# Films with (11-20) faces: ionisation energy and electron affinity

Listed here are 8 films with (11-20) faces together with their ionisation energy and electron affinity. The calculations used PBE as implemented in SIESTA 5.4.2. The calculations start from structures already relaxed with PBEsol.

| crystal | crystal structure | film | ionisation energy (eV) | electron affinity (eV) |
|---|---|---|---|---|
| KNbS2(11-20) | P6_3/mmc | 8.5 Å | 2.274 | 2.21 |
| GaIn4Sb2P3(11-20) | R3m | 6.4 Å | 4.816 | 4.40 |
| RbCd4As3(11-20) | R-3m | 4.5 Å | 3.871 | 2.60 |
| Ge(11-20) | R-3 | 17.3 Å, H-capped | 4.048 | 4.02 |
| Pb2SeS(11-20) | R-3m | 8.5 Å | 4.472 | 3.29 |
| MnZnTe2(11-20) | R3m | 4.3 Å | 4.693 | 3.95 |
| Pb5SeS4(11-20) | R-3m | 4.2 Å | 4.668 | 2.93 |
| AlIn2Sb2As(11-20) | P3m1 | 6.6 Å | 4.742 | 4.41 |

The largest electron affinity in the table belongs to AlIn2Sb2As(11-20), at 4.41 eV, and the smallest to KNbS2(11-20), at 2.21 eV. As a rule, the entries with a larger electron affinity are also those with a higher ionisation energy. Ge(11-20) and Pb5SeS4(11-20) go against this: Ge(11-20) has the larger electron affinity of the two (4.02 eV against 2.93 eV), yet its ionisation energy is lower, 4.048 eV against 4.668 eV. Split by whether they contain sulfur, the crystals differ in mean electron affinity: 2.81 eV for those 3, 3.88 eV for the others.